Below are calculated density and volume per atom for 15 crystals that contain lithium. Method: PET-OMAD-S, program: UPET. Mean atomic mass comes from the formula alone, not from the calculations. These results don't show whether each crystal can be made. Some have only been described on paper.

```
crystal                    mean atomic mass (u)  density (g/cm³)  volume per atom (Å³)
LiCdC12 (P6/mmm)                          18.82              2.5                 12.50
K4Li4Se3S (I4mm)                          37.76              2.7                 23.09
LiGaS2 (Pmmm)                             35.20              2.7                 21.29
Ca2LiGe (F-43m)                           39.93              2.9                 22.92
Li2Sn (antifluorite)                      44.20              3.3                 22.57
LiZnF3 (cubic perovskite)                 25.86              3.4                 12.48
CsLiF2 (P4/mmm)                           44.46              3.6                 20.68
LiInH2F2 (R3m)                            26.96              4.0                 11.07
LiMgIn2 (F-43m)                           65.22              4.9                 22.02
LiGaAs (P6_3/mmc)                         50.53              5.0                 16.84
LiLaGeP2 (Pmmm)                           56.09              5.0                 18.69
LiTaSe3 (R-3c)                            84.96              6.4                 21.90
LiNb2BiO6 (P4/mmm)                        49.77              6.5                 12.72
LiAuTe (Fddd)                            110.50              7.2                 25.44
LiLu2Pt (Heusler)                        137.99             11.6                 19.74
```

Of all the crystals here, LiCdC12 has the lowest density, 2.5 g/cm³, and LiLu2Pt the highest, 11.6 g/cm³. Crystals with a higher density mostly have a higher mean atomic mass as well, though not in every case.

Compare LiZnF3 and K4Li4Se3S: LiZnF3 has a density of 3.4 g/cm³ and K4Li4Se3S one of 2.7 g/cm³, so LiZnF3 has the higher density. Its mean atomic mass is lower, though: 25.86 u for LiZnF3, 37.76 u for K4Li4Se3S. K4Li4Se3S has the heavier atoms, yet it is the less dense of the two. The reason is the room they take up: a volume per atom of 23.09 Å³ against 12.48 Å³ for LiZnF3. Density is mean atomic mass over volume per atom, so the extra room more than offsets the extra mass.